### Table of surface energy and band gap for films that contain oxygen

Listed are 10 films that contain oxygen with their surface energy and band gap, as calculated by r2SCAN in GPAW.

| crystal | crystal structure | film | surface energy (J/m²) | band gap (eV) |
|---|---|---|---|---|
| Al4CO4(010) | Cmc2_1 | 8.6 Å | 2.7 | 0.896 |
| HfTiO4(100) | Pmma | 3.9 Å | 0.9 | 3.181 |
| YNbO4(010) | Imm2 | 9.9 Å | 0.8 | 3.887 |
| ZnO(110) | rock salt | 15.1 Å | 1.8 | 0.575 |
| Hf2N2O(001) | C2/c | 7.2 Å | 1.6 | 3.491 |
| RuO2(100) | rutile | 8.9 Å | 1.7 | 0.000 |
| MgO(001) | rock salt | 4.2 Å | 1.1 | 3.991 |
| ScTaO4(010) | P-1 | 5.1 Å | 2.0 | 3.100 |
| YClO(100) | P4/nmm | 7.7 Å | 0.8 | 5.211 |
| MgTi2O5(001) | Cmcm | 5.0 Å | 1.4 | 3.208 |

The surface energy and the band gap tend to move in opposite directions, a higher surface energy usually being accompanied by a smaller band gap. An exception is seen for Al4CO4(010) and RuO2(100): Al4CO4(010) has the higher surface energy of the two (2.7 J/m² against 1.7 J/m²), yet its band gap is larger (0.896 eV against 0.000 eV). For YClO(100), a band gap of 5.211 eV is obtained, the largest in the table. The smallest, 0.000 eV, is obtained for RuO2(100).